The table below gives electron affinity, minimum direct gap and ionisation energy for 9 sheets that contain selenium. All values were obtained from MS2 calculations carried out in GPAW 26.7.0. Prior to these calculations, the structures were relaxed with PBEsol.

| crystal | electron affinity (eV) | minimum direct gap (eV) | ionisation energy (eV) |
|---|---|---|---|
| SnSe | 3.380 | 0.8 | 4.2 |
| PbSe | 3.130 | 1.3 | 4.4 |
| CdSe | 4.549 | 1.9 | 5.2 |
| TiSe2 | 5.579 | 1.1 | 6.3 |
| Bi2Se3 | 4.373 | 1.4 | 5.7 |
| MoSe2 | 3.885 | 1.6 | 5.5 |
| Zr3SeS5 | 5.239 | 1.8 | 6.5 |
| HfTiSe2S2 | 5.509 | 0.3 | 5.8 |
| HfSeS | 5.070 | 1.0 | 6.0 |

The largest electron affinity in the table belongs to TiSe2 (5.579 eV), and the smallest to PbSe (3.130 eV). In general, the ionisation energy is higher where the electron affinity is larger, with some exceptions.

An example that departs from the trend is SnSe. Its electron affinity of 3.380 eV lies above the 3.130 eV of PbSe, yet its ionisation energy is lower: 4.2 eV against 4.4 eV. A mean electron affinity of 5.273 eV is found for the 3 crystals that contain sulfur, compared with 4.149 eV for the rest.